For 14 crystals that contain gallium, the effective hole mass, density and mean nearest-neighbour distance were calculated with PBE using Quantum ESPRESSO, and the results are given below.

```
crystal	hole mass (mₑ)	density (g/cm³)	mean nearest-neighbour distance (Å)
BaLaGaO4 (I4mm)	1.603	6.67	2.18
Al2Ga3InN6 (C2/m)	0.559	6.45	2.07
La2YGaO6 (R-3)	1.316	6.36	2.12
GaInO3 (Cm)	2.472	6.20	1.97
Y6AlGaN8 (C2/m)	0.457	5.78	2.34
AlGaInN3 (Cm)	0.469	5.54	1.96
Y2Sc2GaN5 (R3m)	0.602	5.45	2.30
YGaN2 (Cm)	1.819	5.40	2.03
Sc2AlGaN4 (Cm)	0.430	4.84	2.12
GaAlN2 (Pmn2_1)	0.610	4.62	1.92
Ga2In3AsP4 (R3m)	0.084	4.58	2.47
Al2Ga3As5 (I-4m2)	0.118	4.48	2.48
AlGa4P5 (Imm2)	0.230	3.67	2.38
Al3Ga2AsP4 (R3m)	0.241	3.26	2.39
```

A larger mean nearest-neighbour distance generally went together with a smaller effective hole mass. Against this tendency, the effective hole mass of BaLaGaO4 (1.603 mₑ) was larger than that of AlGaInN3 (0.469 mₑ), even though its mean nearest-neighbour distance was larger (2.18 Å against 1.96 Å).

GaInO3 and AlGaInN3 had nearly the same mean nearest-neighbour distance (1.97 Å and 1.96 Å), but their effective hole mass differed clearly (2.472 mₑ against 0.469 mₑ). Averaged over the 3 crystals that contain oxygen, the effective hole mass was 1.797 mₑ. For the remaining crystals the mean was 0.511 mₑ. The largest effective hole mass was found for GaInO3, at 2.472 mₑ. The smallest effective hole mass belonged to Ga2In3AsP4, at 0.084 mₑ.